The table we put together listed the Fermi velocity, density and density of states near the Fermi level of 6 crystals that contain tantalum, all calculated with rev-vdW-DF2 in CP2K.

```
crystal          mean Fermi velocity (×10⁵ m/s)  density (g/cm³)  DOS within 0.2 eV of the Fermi level (states/eV per atom)
Ta3Nb (Fm-3m)                             5.541           14.657                                                        1.4
TaAs (wurtzite)                           4.228           11.379                                                        1.1
TaTeS (R3m)                               2.279            8.064                                                        0.9
TaC (rock salt)                           9.886           14.563                                                        0.3
TaGe2 (I4/mmm)                            7.700           10.835                                                        0.3
TaNbAsP (Imm2)                            3.279            9.385                                                        0.2
```

- For density, the range ran from 8.064 g/cm³ for TaTeS up to 14.657 g/cm³ for Ta3Nb.
- On the whole, density and Fermi velocity moved together here. Where the density was higher, the Fermi velocity was mostly higher.
- Take Ta3Nb and TaC. Ta3Nb had a higher density (14.657 g/cm³ vs. 14.563 g/cm³) but a lower Fermi velocity (5.541 ×10⁵ m/s vs. 9.886 ×10⁵ m/s), which went against the trend.